## Computed shear modulus, Poisson's ratio and transverse speed of sound for crystals that contain gallium

Below are 17 crystals that contain gallium with their shear modulus, Poisson's ratio and transverse speed of sound. All values were calculated with PET-OMAD-S using UPET. Some of these crystals exist only on paper, and calculations of this kind can't say whether all of them can be made.

```
crystal              shear modulus (GPa)  Poisson's ratio  transverse speed of sound (km/s)
Ga3InB2As6 (P3m1)                   39.9           0.2709                             2.717
ScGaNi2 (Heusler)                   43.8           0.3568                             2.452
Al3GaSb3P (Amm2)                    28.3           0.2827                             2.578
Sc3Al3Ga2P8 (Cmm2)                  12.2           0.4228                             2.079
AlGaBSb3 (Imm2)                     32.5           0.2745                             2.481
Ga3AlAs4 (P-43m)                    37.1           0.2582                             2.756
Al2GaN3 (I4/mmm)                   182.9           0.2079                             5.883
AlGa4As2P3 (Cm)                     41.5           0.2609                             3.105
GaIn2AsP2 (Cc)                      31.6           0.2898                             2.526
GaBAs2 (P-4m2)                      57.4           0.2428                             3.268
Y2Sc2GaN5 (I4/mmm)                 122.5           0.2158                             4.716
Al2GaPN2 (P3m1)                     64.6           0.2891                             4.168
GaPd (P2_13)                        50.5           0.3417                             2.237
GaAgSnS4 (I-4)                      17.9           0.2748                             2.031
Mg2VGaP4 (I-4)                      17.1           0.3833                             2.480
Al3Ga6InSb2P12 (C2)                 27.5           0.3108                             2.636
Ga3AsP2 (Imm2)                      42.4           0.2551                             3.045
```

The highest transverse speed of sound in the table belongs to Al2GaN3, at 5.883 km/s, and the lowest transverse speed of sound belongs to GaAgSnS4, at 2.031 km/s. There is a general tendency here: the Poisson's ratio is mostly lower where the transverse speed of sound is higher. Al2GaPN2 doesn't follow this tendency: its transverse speed of sound is higher than that of Ga3InB2As6 (4.168 km/s against 2.717 km/s), yet its Poisson's ratio is higher (0.2891 against 0.2709). Mg2VGaP4 and GaAgSnS4 also go against the trend. Mg2VGaP4 has the higher transverse speed of sound (2.480 km/s against 2.031 km/s), yet its Poisson's ratio is higher (0.3833 against 0.2748).